Consider the following 7 crystals of space group C2/m that contain sulfur. Their density, effective electron mass, mean nearest-neighbour distance and band gap were calculated using GPAW at the PBE+D3(BJ) level, and the results are given in the table. Band gaps calculated with PBE+D3(BJ) are usually smaller than measured ones.

| crystal | density (g/cm³) | electron mass (mₑ) | mean nearest-neighbour distance (Å) | band gap (eV) |
|---|---|---|---|---|
| ZnPS3 | 3.31 | 0.29 | 2.14 | 2.047 |
| CdSbS3 | 4.66 | 0.21 | 2.43 | 0.726 |
| BiS2 | 6.52 | 0.36 | 2.47 | 0.987 |
| PtSn3S8 | 5.24 | 0.54 | 2.50 | 0.948 |
| InS | 5.33 | 0.28 | 2.55 | 0.787 |
| ZrSn2S6 | 4.29 | 0.66 | 2.56 | 0.461 |
| Bi4TeS5 | 6.96 | 0.19 | 2.80 | 0.612 |

As a general tendency, where the band gap is larger, the mean nearest-neighbour distance is smaller. Compare PtSn3S8 with CdSbS3: PtSn3S8 has the larger band gap, 0.948 eV as against 0.726 eV, and yet its mean nearest-neighbour distance (2.50 Å) is larger than that of CdSbS3 (2.43 Å).